For 10 films with (110) faces, the electron affinity and ionisation energy were computed at the LDA level with GPAW 26.7.0. The table gives the results. The crystal structures had been relaxed with r2SCAN before these calculations.

```
crystal,crystal structure,film,electron affinity (eV),ionisation energy (eV)
GaInS3(110),C2/m,11.0 Å,5.5,5.614
HfSnS4(110),Imma,5.1 Å,5.1,6.191
BAs(110),zinc blende,16.9 Å,5.1,5.320
InCuSe2(110),I-42d,6.1 Å,4.7,5.408
HgTe(110),zinc blende,9.2 Å,4.5,5.178
TiRhAs(110),half-Heusler,8.2 Å,4.3,4.440
AgGaS2(110),I-42d,6.1 Å,4.3,6.178
Pb2TeSe(110),P4mm,12.7 Å,4.1,4.835
NbN(110),I4_1md,5.1 Å,3.2,3.344
SrCaTe2(110),P4/mmm,19.4 Å,3.1,4.745
```

The table shows a tendency for the electron affinity to rise along with the ionisation energy. An exception appears between AgGaS2(110) (ionisation energy 6.178 eV, electron affinity 4.3 eV) and BAs(110) (ionisation energy 5.320 eV, electron affinity 5.1 eV). The ionisation energy is higher for AgGaS2(110), but its electron affinity is smaller. For Pb2TeSe(110) the ionisation energy is 4.835 eV and the electron affinity 4.1 eV. For SrCaTe2(110) the values are 4.745 eV and 3.1 eV, close in the first and clearly different in the second.